**Point defects in crystals that contain zinc: calculated maximum gap near the Fermi level and substitution energy**

Listed below are 12 point defects in crystals that contain zinc together with their maximum gap near the Fermi level and substitution energy. These values were obtained from calculations with PBEsol performed in VASP.

| crystal | crystal structure | defect | max. gap near the Fermi level (eV) | substitution energy (eV) |
|---|---|---|---|---|
| Zn4Cd2SeS5 | P3m1 | Cu-doped, cell of 36 atoms | 0.59 | 0.59 |
| MgZn3TeS3 | P3m1 | I-doped, cell of 32 atoms | 0.73 | 0.83 |
| ZnGa2S4 | I-4 | Al-doped, cell of 35 atoms | 2.27 | 0.92 |
| ZnSe | zinc blende | Al-doped, cell of 32 atoms | 1.17 | 1.00 |
| MgZnTe2 | P3m1 | N-doped, cell of 36 atoms | 1.39 | 1.32 |
| SrZn2P2 | P-3m1 | Ge-doped, cell of 30 atoms | 0.47 | 1.57 |
| Mg2Zn3Te5 | R3m | P-doped, cell of 40 atoms | 1.40 | 1.64 |
| ZnTe | wurtzite | Bi-doped, cell of 36 atoms | 1.02 | 1.88 |
| Mg3ZnO4 | C2/m | Cu-doped, cell of 32 atoms | 2.06 | 2.22 |
| Mg3Zn5O8 | P3m1 | Ag-doped, cell of 48 atoms | 0.97 | 3.84 |
| MgZn5O6 | P3m1 | Ag-doped, cell of 36 atoms | 0.58 | 3.85 |
| ScZnGaO4 | R3m | Pb-doped, cell of 28 atoms | 0.85 | 7.32 |

The substitution energy ranged from 0.59 eV for Cu-doped Zn4Cd2SeS5 to 7.32 eV for Pb-doped ScZnGaO4. The maximum gap near the Fermi level did not follow the substitution energy in any recognizable way among these crystals. Averaged over the 4 crystals that contain oxygen, the substitution energy was 4.31 eV, compared with 1.22 eV for the remaining crystals.